This log entry collects the density of states near the Fermi level, density, Fermi velocity and lattice parameter a of 15 crystals of the CsCl type, calculated at the PW91 level in VASP.

```
crystal	DOS within 0.2 eV of the Fermi level (states/eV per atom)	density (g/cm³)	mean Fermi velocity (×10⁵ m/s)	a (Å)
TiNi	1.5	6.50	3.3	3.0085
GaCo	0.6	8.92	2.5	2.8829
FePd	1.5	9.51	2.7	3.0488
RhGe	1.2	9.94	3.3	3.0837
CoPd	1.7	10.15	2.4	3.0014
MgAu	0.3	10.17	13.4	3.3063
CoRh	1.6	10.27	2.9	2.9688
ScPt	0.6	11.04	6.8	3.3051
TiPt	1.4	12.52	3.9	3.1823
ZrPt	1.0	12.55	5.5	3.3589
HfCo	1.0	12.57	3.5	3.1540
MnAu	0.7	12.62	5.6	3.2127
TaRu	1.6	14.60	3.3	3.1773
CoPt	1.8	15.38	2.3	3.0160
HfPt	0.8	16.74	6.3	3.3340
```

Set side by side, Fermi velocity and lattice parameter a mostly move in the same direction, a higher Fermi velocity going with a larger lattice parameter a. An exception is CoRh against CoPt. Its Fermi velocity is higher (2.9 ×10⁵ m/s against 2.3 ×10⁵ m/s), yet its lattice parameter a is smaller (2.9688 Å against 3.0160 Å). Replacing one element by the next one down its group does not shift the lattice parameter a consistently: TiPt 3.1823 Å, ZrPt 3.3589 Å, HfPt 3.3340 Å.